**Tabulated minimum direct gap and effective electron mass for crystals that contain potassium**

For 14 crystals that contain potassium, the minimum direct gap and effective electron mass were computed with VASP using PBEsol. The values are collected in the table below. Relaxation of the crystal structures had been carried out with PBE before the present calculations. Strictly speaking, the mean atomic mass is not an outcome of the calculations but a consequence of the composition given by the formula. Some of the crystals considered here exist only on paper. The calculations say nothing about whether each can be made.

```
crystal     structure  minimum direct gap (eV)  electron mass (mₑ)  mean atomic mass (u)
KBiO2            R-3m                    1.639                0.34                    70
KYHf2O6         Fm-3m                    2.538                0.52                    58
K2Si2Pb2O7        P-3                    3.240                0.55                    51
K2WO4          spinel                    4.789                0.60                    47
CsK5S6           Amm2                    1.629                0.53                    43
K2TaAsO6        Fm-3m                    1.663                0.35                    43
K2AlAgCl6       Fm-3m                    2.071                0.31                    43
K6CdCl8         Fm-3m                    4.041                0.60                    42
KLaTi2O6         Amm2                    2.492                0.97                    37
K5LiS6           Amm2                    1.657                0.49                    33
KNaBr2F8         I422                    2.937                1.22                    31
KScTi2O6         Amm2                    3.121                4.42                    28
Rb2KScH6        Fm-3m                    2.781                0.77                    26
KCO2             Pbam                    2.711                1.42                    21
```

Where the effective electron mass is larger, the mean atomic mass is usually lower. The tendency is not without exceptions. Thus K2WO4 has a larger effective electron mass than K5LiS6 (0.60 mₑ against 0.49 mₑ), yet its mean atomic mass is higher: 47 u compared with 33 u. The effective electron mass ranges from 0.31 mₑ for K2AlAgCl6 to 4.42 mₑ for KScTi2O6.